## Computed gap between filled and empty levels, outward shift of the neighbours and defect formation energy of point defects in crystals that contain germanium

I ran r2SCAN calculations in VASP for 10 point defects in crystals that contain germanium, and the table collects the resulting gap between filled and empty levels, outward shift of the neighbours and defect formation energy.

| crystal | crystal structure | defect | gap between filled and empty levels (eV) | mean outward shift of neighbours (Å) | defect formation energy (eV) |
|---|---|---|---|---|---|
| Si5Ge3Sn2 | Cm | Sn vacancy (next to 4 Ge), cell of 29 atoms | 0.00 | -0.365 | 2.73 |
| Si5GeSn2 | Amm2 | Sn-on-Ge antisite, cell of 32 atoms | 0.17 | 0.133 | 0.55 |
| NiRuSiGe | P2_1 | Si-on-Ru antisite, cell of 32 atoms | 0.00 | 0.004 | 3.63 |
| Si2GeSnO8 | Immm | O vacancy (next to 1 Ge, 1 Si and 1 Sn), cell of 35 atoms | 2.72 | -0.101 | 4.48 |
| HfGeO4 | I4_1/a | Hf vacancy, cell of 23 atoms | 4.04 | 0.318 | 16.99 |
| SiGe5N8 | R-3m | N vacancy (next to 4 Ge), cell of 27 atoms | 0.00 | -0.019 | 3.25 |
| SiGeO4 | Cmmm | O vacancy (next to 2 Ge and 1 Si), cell of 23 atoms | 2.68 | -0.074 | 5.16 |
| Hf2SiGeO8 | I-4 | Hf vacancy (site 1 of 2), cell of 23 atoms | 0.19 | 0.196 | 17.91 |
| ZnGeP2 | I-42d | P-on-Ge antisite, cell of 32 atoms | 0.00 | -0.041 | 1.53 |
| SiGe2 | P3m1 | Si vacancy (site 1 of 2), cell of 23 atoms | 0.00 | -0.103 | 2.65 |

- The gap between filled and empty levels and the defect formation energy broadly move together here. A larger gap between filled and empty levels usually means a higher defect formation energy, though not in every case.
- An example that does not fit is the Sn-on-Ge antisite in Si5GeSn2 against the Sn vacancy in Si5Ge3Sn2: 0.17 eV against 0.00 eV in gap between filled and empty levels, but 0.55 eV against 2.73 eV in defect formation energy, so the defect formation energy of the Sn-on-Ge antisite in Si5GeSn2 is lower.
- Averaged over the 4 entries that contain oxygen, the gap between filled and empty levels is 2.41 eV, compared with 0.03 eV for the remaining ones.